**Zinc vacancies: calculated outward shift of the neighbours, maximum shift of a host atom and defect formation energy**

Calculations with UPET at the PET-OMAD-S level supply the outward shift of the neighbours, maximum shift of a host atom and defect formation energy of the 10 zinc vacancies assembled in the table.

| crystal | crystal structure | defect | mean outward shift of neighbours (Å) | max. shift of a host atom (Å) | defect formation energy (eV) |
|---|---|---|---|---|---|
| Zn3BeCd4Te8 | Pm | Zn vacancy (site 1 of 3), cell of 31 atoms | -0.15 | 0.31 | 2.007 |
| SrZn13 | Fm-3c | Zn vacancy (12-fold site), cell of 27 atoms | -0.07 | 0.08 | 0.167 |
| ZnAu | CsCl type | Zn vacancy, cell of 31 atoms | -0.06 | 0.06 | 0.786 |
| ZnHg2Te3 | Cm | Zn vacancy (site 2 of 2), cell of 23 atoms | -0.19 | 0.25 | 1.895 |
| TiZn3 | Cu3Au type | Zn vacancy, cell of 31 atoms | -0.01 | 0.04 | 1.436 |
| ZnCu3 | P-6m2 | Zn vacancy, cell of 35 atoms | -0.04 | 0.07 | 0.884 |
| Zn6TeSe3S2 | P3m1 | Zn vacancy (site 5 of 6), cell of 35 atoms | -0.24 | 0.29 | 1.540 |
| ZnCu7 | P2/m | Zn vacancy, cell of 31 atoms | -0.04 | 0.12 | 1.224 |
| Ti2ZnSn | Pmmm | Zn vacancy, cell of 31 atoms | -0.01 | 0.05 | 1.999 |
| ZnPd | R-3m | Zn vacancy, cell of 31 atoms | -0.04 | 0.09 | 0.635 |

On the whole, the maximum shift of a host atom and the outward shift of the neighbours move in opposite directions: where the maximum shift of a host atom is larger, the outward shift of the neighbours is usually smaller. One departure from the trend concerns the Zn vacancy in ZnCu7 and the Zn vacancy in SrZn13. Although the maximum shift of a host atom of the Zn vacancy in ZnCu7 is larger, at 0.12 Å compared with 0.08 Å, its outward shift of the neighbours is larger, -0.04 Å against -0.07 Å. The comparison of the Zn vacancy in ZnPd with the Zn vacancy in ZnAu also breaks the pattern: with 0.09 Å against 0.06 Å, the Zn vacancy in ZnPd has the larger maximum shift of a host atom of the two, while its outward shift of the neighbours (-0.04 Å) is larger than that of the Zn vacancy in ZnAu (-0.06 Å).

The defect energies are for neutral defects, with atoms exchanged with the pure elements.